## Band gaps of crystals of space group P6_3mc

The values in the table are computed ones: the band gaps of 6 crystals of space group P6_3mc, from MS2 runs in VASP. The crystal structures were relaxed beforehand with PBE, a different method from the one used for these values. Unlike the other columns, the mean atomic mass needs no calculation. It follows from the formula.

| crystal | mean atomic mass (u) | band gap (eV) |
|---|---|---|
| AuGeN | 94.5 | 0.000 |
| MgCdSe2 | 73.7 | 1.669 |
| AgGeN | 64.8 | 0.000 |
| NaGeN | 36.5 | 1.750 |
| AlSbO4 | 35.5 | 2.920 |
| VAlO4 | 23.7 | 3.571 |

A lower mean atomic mass is usually found in the crystals with a larger band gap, although not in every case. The tendency does not hold for MgCdSe2 and AgGeN. The band gap of MgCdSe2 is larger, 1.669 eV compared with 0.000 eV, but its mean atomic mass, 73.7 u, is higher than that of AgGeN, 64.8 u. The mean band gap is 0.583 eV among the 3 crystals that contain germanium and 2.720 eV among the rest.